Maximum gap near the Fermi level, change in volume per atom and distance to the site's neighbours calculated for point defects in crystals that contain aluminium

The values in the table were obtained from PBE calculations in the unnamed code and cover the maximum gap near the Fermi level, change in volume per atom and distance to the site's neighbours of 8 point defects in crystals that contain aluminium.

```
crystal     crystal structure                      defect  max. gap near the Fermi level (eV)  change in volume (%)  mean distance to neighbours (Å)
AlInAs2                  Ima2  Ga-doped, cell of 32 atoms                                0.34                  0.11                            2.514
AlGa5As6                   R3  Si-doped, cell of 24 atoms                                0.36                 −0.26                            2.428
Al2In2As3P               Fmm2                      25% Hg                                0.39                 −0.22                            2.641
AlInP2                   P3m1  Mg-doped, cell of 32 atoms                                1.32                  0.77                            2.529
Al2InN3                Cmc2_1   P-doped, cell of 36 atoms                                1.48                  3.90                            2.239
Al2Ga3InN6                 Cm                    16.7% Ge                                1.49                  1.26                            1.941
AlGa2P3                  Imm2  Se-doped, cell of 30 atoms                                1.66                  1.10                            2.562
ScAlN2                   P3m1   P-doped, cell of 36 atoms                                2.58                  3.51                            2.383
```

Crystals with a larger maximum gap near the Fermi level mostly had a larger change in volume per atom as well. The tendency did not hold for Se-doped AlGa2P3 and P-doped Al2InN3. Although the maximum gap near the Fermi level of Se-doped AlGa2P3 was larger (1.66 eV, compared with 1.48 eV), its change in volume per atom came out smaller (1.10 %, compared with 3.90 %). P-doped Al2InN3 and Al2Ga3InN6 with 16.7% Ge had nearly the same maximum gap near the Fermi level (1.48 eV and 1.49 eV) but a clearly different change in volume per atom: 3.90 % against 1.26 %.